## Calculated density and elastic constant C13 for crystals of space group R3m that contain selenium

I ran 6 crystals of space group R3m that contain selenium through CP2K at the PBE+D3 level. The table gives their density and elastic constant C13.

| crystal | density (g/cm³) | C13 (GPa) |
|---|---|---|
| HgPbSe2 | 7.3 | 15.6 |
| BiSbTe2Se | 6.8 | 14.8 |
| AuSbSeS | 6.3 | 53.4 |
| In2TeSe | 5.4 | 12.3 |
| Ga2TeSe | 5.1 | 11.4 |
| GaInSeS | 4.7 | 12.4 |

Density and elastic constant C13 tend to go together. Where the density is higher, the elastic constant C13 is usually higher too. The trend breaks for HgPbSe2 and AuSbSeS. Their densities are 7.3 g/cm³ and 6.3 g/cm³, their elastic constants C13 15.6 GPa and 53.4 GPa. So HgPbSe2 has the higher density but a lower elastic constant C13.

Not all of these crystals may be possible to make. The calculations do not show that, and some exist only on paper.